## Mean nearest-neighbour distance, surface energy, ionisation energy and minimum direct gap of films that contain scandium

For 15 films that contain scandium, the table gives mean nearest-neighbour distance, surface energy, ionisation energy and minimum direct gap as calculated with PBEsol in VASP 6.6.1.

| crystal | crystal structure | film | mean nearest-neighbour distance (Å) | surface energy (J/m²) | ionisation energy (eV) | minimum direct gap (eV) |
|---|---|---|---|---|---|---|
| Sc2Al3InN6(10-10) | P31m | 9.8 Å | 1.91 | 1.5 | 4.39 | 2.1 |
| ScTaO4(010) | P-1 | 5.1 Å | 1.94 | 1.9 | 3.90 | 2.7 |
| YSc2AlInN5(010) | Imm2 | 4.6 Å | 2.16 | 1.0 | 3.82 | 1.1 |
| Sc3Al2N5(100) | C2/m | 13.2 Å | 2.03 | 3.1 | 4.05 | 1.0 |
| ScInPN(11-20) | R3m | 7.5 Å | 2.16 | 0.7 | 4.97 | 1.3 |
| CsScF4(100) | I-4m2 | 4.1 Å | 2.11 | 0.1 | 7.78 | 6.1 |
| LiScO2(001) | P4_12_12 | 9.9 Å | 1.92 | 1.3 | 5.06 | 3.5 |
| ScGaO3(100) | C2/m | 12.5 Å | 1.88 | 0.6 | 6.51 | 3.5 |
| YScAl2N4(11-20) | R-3m | 7.8 Å | 2.03 | 2.4 | 3.40 | 1.0 |
| ScAlO3(001) | Pnma | 9.8 Å | 1.91 | 1.8 | 6.39 | 3.6 |
| YScAlN3(11-20) | P3m1 | 8.0 Å | 2.06 | 2.3 | 3.21 | 0.9 |
| MgScGaO4(11-20) | R3m | 4.9 Å | 1.93 | 1.4 | 5.62 | 3.1 |
| ScOF(010) | P2_1/c | 5.1 Å | 1.95 | 2.0 | 3.86 | 2.7 |
| YScInN3(110) | I4mm | 4.7 Å | 2.21 | 1.0 | 3.62 | 0.6 |
| LaScO3(001) | Pnma | 5.6 Å | 2.09 | 1.2 | 5.60 | 3.5 |

Looking at the minimum direct gap alone, the range runs from 0.6 eV for YScInN3(110) to 6.1 eV for CsScF4(100). A tendency is clear: where the minimum direct gap is larger, the ionisation energy is mostly higher too. ScTaO4(010) runs against this: its minimum direct gap is larger than that of ScInPN(11-20) (2.7 eV against 1.3 eV), yet its ionisation energy, 3.90 eV, is lower than the 4.97 eV of ScInPN(11-20). Comparing LiScO2(001) with MgScGaO4(11-20) gives a further exception: the minimum direct gap is larger for LiScO2(001) (3.5 eV) than for MgScGaO4(11-20) (3.1 eV), but the ionisation energy is lower for LiScO2(001) (5.06 eV) than for MgScGaO4(11-20) (5.62 eV).